The table below lists the Debye temperature, elastic constant C11 and bulk modulus of 18 crystals of space group P6_3/mmc, all calculated with PET-OMat-S in UPET 0.3.1.

```
crystal    elastic Debye temperature (K)  C11 (GPa)  bulk modulus (GPa)
VCrN2                                992        563              306.95
MoN                                  726        582              356.19
Ti4CrN3                              633        343              208.72
ScWC2                                602        479              231.96
AlMo4C3                              561        358              212.90
Co2Mo                                480        360              197.92
Ti2SnB                               475        214              115.48
Mn2Mo                                461        388              258.35
Nb2Co3Ru                             422        360              218.68
CeAl3NiPd                            412        175              106.83
LaZnSi                               359        156               73.92
Zr2VC                                354        204              118.66
Na3P                                 329         47               23.94
ScCr2                                320        187              130.43
GdCrGe3                              303        178               98.92
TiRe2                                253        351              259.40
GaInSe3                              191         74               52.28
GdAgPb                               190        114               56.36
```

A higher elastic constant C11 and a higher bulk modulus tend to go together in these crystals, even if not every crystal fits the pattern. Co2Mo and TiRe2 are an example that does not fit. Although the elastic constant C11 of Co2Mo is higher (360 GPa, versus 351 GPa for TiRe2), its bulk modulus is lower (197.92 GPa, versus 259.40 GPa). Averaged over the 3 crystals that contain nitrogen, the elastic constant C11 is 496 GPa. For the remaining crystals the average is 243 GPa. The elastic constant C11 is highest for MoN (582 GPa) and lowest for Na3P (47 GPa).